Computed values of electron affinity and band gap for films that contain selenium

For 12 films that contain selenium, the electron affinity and band gap given below were calculated with LDA, using SIESTA.

\begin{tabular}{lrrrr}
\hline
crystal & crystal structure & film & electron affinity (eV) & band gap (eV) \\
\hline
Zn2SeS(11-20) & R3m & 4.0 Å & 3.02 & 3.0 \\
ZnSe(11-20) & wurtzite & 4.0 Å & 3.06 & 3.1 \\
Bi2SeO2(101) & I4/mmm & 7.5 Å & 3.28 & 1.5 \\
Mg4Se3S(11-20) & R3m & 8.2 Å & 3.49 & 2.9 \\
CuBiSeO(100) & P4/nmm & 3.9 Å & 3.61 & 0.5 \\
CdSe(110) & zinc blende & 4.3 Å & 3.96 & 2.0 \\
Zn3TeSe2(10-10) & – & 10 Å, Te at the surface & 4.00 & 1.2 \\
Pb2SeS(100) & P4/nmm & 6.4 Å & 4.22 & 0.4 \\
GeSnSe2(110) & Cmc2\_1 & 4.2 Å & 4.30 & 1.5 \\
ZnHg2Te2Se(100) & Imm2 & 8.8 Å & 4.42 & 0.9 \\
CdHgSeS(11-20) & P3m1 & 8.5 Å & 4.43 & 1.4 \\
HgSe(110) & zinc blende & 17.4 Å & 5.15 & 0.2 \\
\hline
\end{tabular}

In general, the band gap is smaller where the electron affinity is larger. GeSnSe2(110) and CuBiSeO(100) are one exception. GeSnSe2(110) has the larger electron affinity of the two, 4.30 eV compared with 3.61 eV, while its band gap, 1.5 eV, is larger than that of CuBiSeO(100), 0.5 eV. Among the crystals, the 3 that contain mercury average 4.67 eV in electron affinity, against 3.66 eV for the remainder.